Results for point defects in crystals that contain oxygen: change in volume per atom and maximum gap near the Fermi level

Calculated change in volume per atom and maximum gap near the Fermi level (method PBEsol, code VASP 6.6.1) are tabulated for 12 point defects in crystals that contain oxygen.

| crystal | crystal structure | defect | change in volume (%) | max. gap near the Fermi level (eV) |
|---|---|---|---|---|
| Ga4GeO8 | C2/m | Al-doped, cell of 26 atoms | −1.39 | 2.44 |
| ZrHfTi2O8 | Imm2 | 16.7% Al | −0.68 | 2.37 |
| RbLiTa2O6 | Pmm2 | 8.33% F | 1.16 | 2.05 |
| CuBiSeO | P4/nmm | As-doped, cell of 32 atoms | 0.39 | 0.22 |
| NaLiNb2O6 | R3 | 8.33% N | 1.82 | 1.70 |
| SrTiO3 | P4/mmm | P-doped, +1% biaxial strain in the (001) plane, cell of 30 atoms | 4.84 | 0.37 |
| CdTiO3 | R-3 | 8.33% N | 0.81 | 2.03 |
| AlGaO3 | Cm | 16.7% N | 2.38 | 2.27 |
| LaAlO3 | Imma | 25% Ca | −1.21 | 4.06 |
| Al4CdO7 | C2/c | 12.5% Hg | 4.00 | 2.17 |
| ZnAl2O4 | spinel | In-doped, cell of 28 atoms | 4.09 | 3.12 |
| YAlO3 | R-3c | 25% Cd | 11.96 | 4.22 |

No systematic dependence of the maximum gap near the Fermi level on the change in volume per atom is apparent. The 5 crystals that contain aluminium have a mean maximum gap near the Fermi level of 3.17 eV. For the others, the mean is 1.60 eV.